# Exercise: volume per atom and density for a set of crystals that contain hafnium

Consider the following 16 crystals that contain hafnium. Their volume per atom and density were calculated using UPET at the PET-MAD-S 1.6 level, and the results are given in the table. The mean atomic mass is simply worked out from the formula, and so stands apart from the calculated values.

| crystal | volume per atom (Å³) | density (g/cm³) | mean atomic mass (u) |
|---|---|---|---|
| Hf3CN2 (I4/mmm) | 11.93 | 13.35 | 96 |
| HfWC2 (P-6m2) | 13.18 | 12.16 | 97 |
| Hf2Zn (I4/mmm) | 19.42 | 12.04 | 141 |
| Hf4Co7Ge6 (Im-3m) | 13.85 | 11.02 | 92 |
| HfWO4 (P2_1/c) | 11.91 | 9.90 | 71 |
| ZrHf3Si4 (Pmmm) | 17.79 | 8.63 | 92 |
| HfMoAs4 (Cm) | 18.56 | 8.56 | 96 |
| Zr2HfTiN4 (I4/mmm) | 11.47 | 8.41 | 58 |
| Hf3Ge3N8 (C2) | 12.40 | 8.28 | 62 |
| SrHfO3 (I4/mcm) | 13.65 | 7.64 | 63 |
| HfWO5 (Pmn2_1) | 14.23 | 7.37 | 63 |
| HfSi2N4 (Pm) | 12.01 | 5.74 | 42 |
| Hf2Sn2TeSe2S5 (P1) | 25.24 | 5.70 | 87 |
| ZrHfS4 (P4/mmm) | 20.06 | 5.49 | 66 |
| HfTi7O16 (P1) | 11.01 | 4.84 | 32 |
| HfGeO4 (F-43m) | 25.08 | 3.48 | 53 |

The density and the mean atomic mass broadly rise together: the crystals with a higher density are, for the most part, those with a higher mean atomic mass. Compare Zr2HfTiN4 with Hf2Sn2TeSe2S5: Zr2HfTiN4 has the higher density, 8.41 g/cm³ as against 5.70 g/cm³, and yet its mean atomic mass (58 u) is lower than that of Hf2Sn2TeSe2S5 (87 u).

Even with its heavier atoms, Hf2Sn2TeSe2S5 is less dense than Zr2HfTiN4. This is explained entirely by the volume per atom, 25.24 Å³ for Hf2Sn2TeSe2S5 compared with 11.47 Å³ for Zr2HfTiN4, because density equals mean atomic mass over volume per atom. A near match in density between HfWC2 and Hf2Zn (12.16 g/cm³ against 12.04 g/cm³) does not carry over to the mean atomic mass, which is 97 u for HfWC2 and 141 u for Hf2Zn.